Using LDA in VASP 6.6.1, we calculated the mean nearest-neighbour distance and density of 15 crystals that contain vanadium, and the results are collected in the table below. The figure for mean atomic mass is no product of the calculations: the formula fixes it.

| crystal | mean nearest-neighbour distance (Å) | mean atomic mass (u) | density (g/cm³) |
|---|---|---|---|
| VCoO4 (Cmmm) | 1.84 | 28.98 | 5.5 |
| HfVO4 (Pmc2_1) | 1.85 | 48.90 | 4.8 |
| V4BeCdO8 (F-43m) | 1.87 | 32.37 | 5.7 |
| V2GaO4 (spinel) | 1.87 | 33.66 | 5.8 |
| VO2 (rutile) | 1.88 | 27.65 | 4.9 |
| Ta2NbVN4 (P3m1) | 1.93 | 70.22 | 9.7 |
| Ta4NbVN6 (P3) | 2.05 | 79.31 | 12.3 |
| VNiSi (half-Heusler) | 2.33 | 45.91 | 5.9 |
| V4MoSi3 (I4/mcm) | 2.41 | 48.00 | 6.2 |
| VTl2CS (P-6m2) | 2.42 | 100.75 | 8.9 |
| VAlFe2 (Heusler) | 2.42 | 47.40 | 7.2 |
| VWTe2SeS (P3m1) | 2.51 | 100.17 | 8.1 |
| K2TaVS6 (P4/mmm) | 2.51 | 50.24 | 4.1 |
| NbVSe4 (P-6m2) | 2.52 | 76.62 | 6.4 |
| TaVGe (P4/nmm) | 2.55 | 101.51 | 11.5 |

As a loose trend, the mean atomic mass is higher in those crystals whose mean nearest-neighbour distance is larger. The comparison of VAlFe2 with Ta2NbVN4 goes against the trend. With 2.42 Å to 1.93 Å, VAlFe2 has the larger mean nearest-neighbour distance, but with 47.40 u to 70.22 u, its mean atomic mass is the lower of the two.